Calculations with r2SCAN in VASP give the volume per atom and band gap of 11 crystals of space group Pmm2 that contain tellurium, collected in the table below.

| crystal | volume per atom (Å³) | band gap (eV) |
|---|---|---|
| Cd2Sn2TeSe2S | 25.8 | 0.000 |
| Zn2Cd2TeSe2S | 26.2 | 1.110 |
| ZnHgTeS | 27.0 | 0.175 |
| Mg2Zn2Te3S | 28.3 | 1.628 |
| HgSnTeSe | 29.1 | 0.000 |
| Cd4TeSe3 | 30.4 | 0.839 |
| Mg2Cd2Te3S | 31.5 | 1.591 |
| CdAu2GeTe4 | 31.7 | 0.000 |
| Mg2Hg2Te3S | 31.8 | 0.765 |
| Zn2Cd4Te5Se | 31.8 | 1.139 |
| Cd4Te3Se | 33.6 | 0.975 |

In the series Mg2Zn2Te3S 1.628 eV, Mg2Cd2Te3S 1.591 eV, Mg2Hg2Te3S 0.765 eV, only one element changes, moving down its group, and the band gap drops every time. Set side by side, the volumes per atom and band gaps in the table do not follow each other in any obvious way.

Some of these crystals exist only on paper, and calculations of this kind cannot show which of them can be made.